### Calculated change in volume per atom and distance to the site's neighbours of point defects in crystals that contain selenium

For 6 point defects in crystals that contain selenium, this entry gives change in volume per atom and distance to the site's neighbours as obtained from CHGNet 0.3.0 calculations in the chgnet package.

| crystal | crystal structure | defect | change in volume (%) | mean distance to neighbours (Å) |
|---|---|---|---|---|
| CuBiSeO | P4/nmm | Sb-doped, cell of 32 atoms | 1.8 | 2.61 |
| Sn4Te2SeS5 | Cm | 25% I | 1.6 | 3.34 |
| Zn3SeS2 | Cm | 25% Sb | 5.6 | 2.60 |
| Sn4Bi2Se7 | C2/m | 12.5% Sb | 0.2 | 2.95 |
| NaSbSe2 | R-3m | P-doped, cell of 64 atoms | 0.5 | 2.98 |
| ZnSe | wurtzite | 5.56% Fe, +2% biaxial strain in the (0001) plane | 0.1 | 2.50 |

No clear relation between change in volume per atom and distance to the site's neighbours appears in this table. The distance to the site's neighbours ranges from 2.50 Å for ZnSe with 5.56% Fe to 3.34 Å for Sn4Te2SeS5 with 25% I.